### Calculated outward shift of the neighbours, maximum shift of a host atom and defect formation energy of point defects in crystals that contain antimony

For 17 point defects in crystals that contain antimony, the table gives the outward shift of the neighbours, maximum shift of a host atom and defect formation energy. These are calculated values, obtained with PET-OMAD-S in UPET.

```
crystal      crystal structure                                                 defect  mean outward shift of neighbours (Å)  max. shift of a host atom (Å)  defect formation energy (eV)
Al3SbAs2                 I-4m2                           Sb vacancy, cell of 29 atoms                                 -0.48                          0.621                         2.313
AlGa2SbAs2                Imm2   As vacancy (next to 2 Al and 2 Ga), cell of 29 atoms                                 -0.40                          0.542                         3.189
Al2GaSb2As                Imm2                           Al vacancy, cell of 29 atoms                                 -0.37                          0.449                         2.404
AlGa5Sb6                  C222             Ga vacancy (site 3 of 3), cell of 23 atoms                                 -0.33                          0.367                         2.166
LaAgSb2                 P4/nmm             Sb vacancy (4-fold site), cell of 31 atoms                                 -0.19                          0.193                         1.551
Al5GaSb2As4                 Cm   Sb vacancy (next to 3 Al and 1 Ga), cell of 23 atoms                                 -0.12                          0.753                         2.881
Pt7Sb                    Fm-3m  Pt vacancy (next to 10 Pt and 2 Sb), cell of 31 atoms                                 -0.06                          0.183                         0.739
ScInSb2Te6                   –      Te vacancy (site 6 of 6), sheet, cell of 19 atoms                                 -0.06                          0.204                         1.178
Sb4Te3Se3                   Cm             Se vacancy (site 3 of 3), cell of 29 atoms                                 -0.05                          0.209                         1.670
AlAuSb4O12                P2/m      Al-on-Sb antisite (site 1 of 2), cell of 36 atoms                                 -0.04                          0.477                        -3.985
Nb6AlSb                   Pm-3                    Nb-on-Sb antisite, cell of 32 atoms                                 -0.02                          0.025                         1.436
SrCd2Sb2                 P-3m1                    Cd-on-Sb antisite, cell of 30 atoms                                  0.01                          0.187                         1.843
GeSnSb2Te5                  Cm             Sb vacancy (site 1 of 2), cell of 35 atoms                                  0.02                          0.555                         0.726
SnSb                 rock salt                           Sn vacancy, cell of 31 atoms                                  0.03                          0.029                         1.311
Ni2SbAs                  P-6m2                           Sb vacancy, cell of 31 atoms                                  0.03                          0.086                         2.011
Al2In3Sb4As                 Cm      Sb-on-In antisite (site 3 of 3), cell of 30 atoms                                  0.08                          0.107                         1.018
In4BSb3As2                 R3m      In-on-As antisite (site 2 of 2), cell of 30 atoms                                  0.09                          0.104                         1.866
```

At 0.753 Å, the Sb vacancy in Al5GaSb2As4 tops the table in maximum shift of a host atom, while the Nb-on-Sb antisite in Nb6AlSb sits at the bottom with 0.025 Å. Looking down the table, you will see that a smaller maximum shift of a host atom mostly comes with a larger outward shift of the neighbours, although not in every case. The Sb vacancy in GeSnSb2Te5 runs against this trend. Its outward shift of the neighbours is larger than that of the Sb vacancy in LaAgSb2 (0.02 Å against -0.19 Å), yet its maximum shift of a host atom is larger (0.555 Å against 0.193 Å). If you separate out the 4 crystals that contain gallium, their mean maximum shift of a host atom comes to 0.528 Å. The remaining crystals have a mean of 0.229 Å.

Defect energies are given for neutral defects, with atoms exchanged with the pure elements.